We calculate the Young's modulus and longitudinal speed of sound of 13 crystals of four elements with PBEsol, using the unnamed code, and collect the results below.

```json
[
  {"crystal": "Sc3Al2InN6 (Cm)", "Young's modulus (GPa)": 348.62, "longitudinal speed of sound (km/s)": 8.89},
  {"crystal": "TiTaVC3 (I4mm)", "Young's modulus (GPa)": 529.28, "longitudinal speed of sound (km/s)": 8.25},
  {"crystal": "Zr2TaNbN4 (P-6m2)", "Young's modulus (GPa)": 436.75, "longitudinal speed of sound (km/s)": 7.45},
  {"crystal": "CuAgSi4P6 (Cm)", "Young's modulus (GPa)": 124.31, "longitudinal speed of sound (km/s)": 6.81},
  {"crystal": "TaWMoC2 (R3m)", "Young's modulus (GPa)": 372.18, "longitudinal speed of sound (km/s)": 6.08},
  {"crystal": "LiCoIrSi (P3m1)", "Young's modulus (GPa)": 312.49, "longitudinal speed of sound (km/s)": 5.95},
  {"crystal": "TiTaRhRu (P4mm)", "Young's modulus (GPa)": 234.63, "longitudinal speed of sound (km/s)": 5.46},
  {"crystal": "Al2GaSbAs2 (P3m1)", "Young's modulus (GPa)": 88.03, "longitudinal speed of sound (km/s)": 4.97},
  {"crystal": "Sc4PdPt3Sb4 (P-43m)", "Young's modulus (GPa)": 147.54, "longitudinal speed of sound (km/s)": 4.68},
  {"crystal": "GaIn2As2N (I-4m2)", "Young's modulus (GPa)": 89.06, "longitudinal speed of sound (km/s)": 4.56},
  {"crystal": "Zn6Te2Se3S (P1)", "Young's modulus (GPa)": 84.36, "longitudinal speed of sound (km/s)": 4.31},
  {"crystal": "LiAl2AgTe4 (I-4)", "Young's modulus (GPa)": 39.59, "longitudinal speed of sound (km/s)": 3.50},
  {"crystal": "AlAgHg2Te4 (I-42m)", "Young's modulus (GPa)": 42.05, "longitudinal speed of sound (km/s)": 3.13}
]
```

TiTaVC3 tops the table in Young's modulus with 529.28 GPa. LiAl2AgTe4 sits at the bottom with 39.59 GPa. In general, where the Young's modulus is higher, the longitudinal speed of sound is higher too. Zr2TaNbN4 and Sc3Al2InN6 go the other way. Zr2TaNbN4 has the higher Young's modulus, 436.75 GPa against 348.62 GPa, and still its longitudinal speed of sound is lower, 7.45 km/s against 8.89 km/s.